I calculated the maximum atomic spin moments of 17 crystals that contain oxygen with HSEsol. The program used was VASP. The results are collected in the table. The crystal structures had been relaxed with r2SCAN before these calculations. Unlike the other values, the mean atomic mass is not a result of the calculations. It is taken from the formula. The calculations say nothing about whether a crystal can be made. Some of the crystals in this list are only on paper.

| crystal | structure | max. spin moment of an atom (μB) | mean atomic mass (u) |
|---|---|---|---|
| Sc3TiO6 | P-62m | 0.64 | 27.87 |
| Sr2CuWO6 | Fm-3m | 0.76 | 51.86 |
| HfVO4 | Pc | 1.00 | 48.90 |
| VO2 | rutile | 1.02 | 27.65 |
| SrCaRu2O6 | Imm2 | 1.45 | 42.58 |
| SrRuO3 | cubic perovskite | 1.54 | 47.34 |
| CrNO4 | Cmcm | 1.59 | 21.67 |
| V2Si2O7 | Fd-3m | 1.90 | 24.55 |
| BaSc2FeO6 | R-3 | 2.03 | 37.91 |
| CdCo4O5 | I-4m2 | 2.67 | 42.81 |
| CrPO4 | Cmcm | 2.89 | 24.49 |
| FeWO4 | P2/c | 3.67 | 50.61 |
| MgFeO2 | C2/m | 3.67 | 28.04 |
| TiMnO3 | R3c | 4.51 | 30.16 |
| TiMnO3 | R-3 | 4.52 | 30.16 |
| Mn3WO6 | R-3 | 4.55 | 44.46 |
| MnH4BrClO2 | Cm | 4.58 | 22.92 |

The mean atomic mass does not show a clear connection to the maximum atomic spin moment here. The 4 crystals that contain manganese have a mean maximum atomic spin moment of 4.54 μB. The other crystals have a mean maximum atomic spin moment of 1.91 μB. In mean atomic mass, Sc3TiO6 and MgFeO2 are very close, at 27.87 u and 28.04 u. In maximum atomic spin moment, they are far apart, at 0.64 μB and 3.67 μB. Among these crystals, the maximum atomic spin moment is largest for MnH4BrClO2, with 4.58 μB. It is smallest for Sc3TiO6, with 0.64 μB.